### Crystals of space group Cmcm, calculated effective hole mass, effective electron mass and formation energy

The table lists 14 crystals of space group Cmcm with their effective hole mass, effective electron mass and formation energy, calculated with r2SCAN in the unnamed plane-wave code. The mean atomic mass is not a calculated result. It follows from the formula.

| crystal | mean atomic mass (u) | hole mass (mₑ) | electron mass (mₑ) | formation energy (eV/atom) |
|---|---|---|---|---|
| CaTeO4 | 38.61 | 3.08 | 0.515 | −1.79 |
| SrTe2O6 | 48.76 | 2.23 | 1.158 | −1.62 |
| SrPtS2O | 72.56 | 2.01 | 0.609 | −1.18 |
| SrZnO2 | 46.25 | 1.23 | 0.334 | −2.32 |
| ZrAl2O5 | 28.15 | 1.18 | 1.451 | −3.37 |
| La2PbO4 | 78.43 | 1.13 | 0.647 | −2.84 |
| BaCdSO | 74.45 | 0.72 | 0.260 | −1.85 |
| BiPO4 | 50.66 | 0.71 | 0.568 | −2.09 |
| Cs2InAgBr3Cl3 | 83.46 | 0.67 | 0.291 | −1.56 |
| YIn2N3 | 60.09 | 0.67 | 0.237 | −0.62 |
| ScBiSeO2 | 72.98 | 0.50 | 0.560 | −2.07 |
| TlAgTe | 146.62 | 0.40 | 0.132 | −0.25 |
| YGa2N3 | 45.06 | 0.38 | 0.407 | −0.63 |
| Tl2PbO3 | 110.66 | 0.30 | 0.155 | −0.75 |

A higher formation energy tends to go with a smaller effective electron mass, though not in every case. An exception is SrTe2O6: its formation energy is higher than that of SrZnO2 (−1.62 eV/atom against −2.32 eV/atom), yet its effective electron mass is larger (1.158 mₑ against 0.334 mₑ). The tendency is also not followed by SrPtS2O when compared with BaCdSO. Although a higher formation energy is recorded for SrPtS2O (−1.18 eV/atom, against −1.85 eV/atom for BaCdSO), its effective electron mass of 0.609 mₑ is larger than that of BaCdSO, which is 0.260 mₑ. The formation energy of TlAgTe, −0.25 eV/atom, is the highest formation energy in the table. At the other end stands ZrAl2O5 with −3.37 eV/atom.